Calculated density and mean nearest-neighbour distance of crystals that contain barium

This table holds 19 crystals that contain barium. Each row gives the density and mean nearest-neighbour distance, calculated with PBEsol in CP2K.

```
crystal               structure  density (g/cm³)  mean nearest-neighbour distance (Å)
BaPbPBr                    Pmm2            4.320                               2.9182
BaMoSe4                  I4_1/a            4.771                               2.4994
Ba4SiGe3O12                  P1            4.797                               1.9118
BaGeO3               P2_12_12_1            4.941                               1.9461
BaSrO4                     Cmmm            5.148                               1.8818
Ba2CuAgO3                    Cm            5.311                               2.0684
Ba3Nb2O8                   R-3m            5.376                               2.0326
BaTiSb2                  I4/mmm            5.820                               3.0636
BaSrMoO4                   I4mm            6.144                               2.1855
BaSr2Sn3O9                P-3m1            6.337                               2.2271
Ba4ZrTiSn2O12            I4/mmm            6.529                               2.2124
Ba2ZrSnO6                 Fm-3m            6.598                               2.2615
Ba2PdO3                    Immm            6.737                               2.2614
Ba2CaIrO6                 Fm-3m            6.854                               2.1652
Ba2ZrPbO6                P4/mmm            7.123                               2.2883
Ba2HfTiO6                P4/mmm            7.296                               2.1767
BaCaHf2O6                  Amm2            7.531                               2.1520
BaBiO3         cubic perovskite            7.599                               2.3914
BaRu2As2                 I4/mmm            7.642                               2.6398
```

Compare the mean nearest-neighbour distance with the density. No clear trend links them in this set. A similar mean nearest-neighbour distance does not mean a similar density. BaSrMoO4 has 2.1855 Å and BaCaHf2O6 has 2.1520 Å, but the density is 6.144 g/cm³ for BaSrMoO4 and 7.531 g/cm³ for BaCaHf2O6.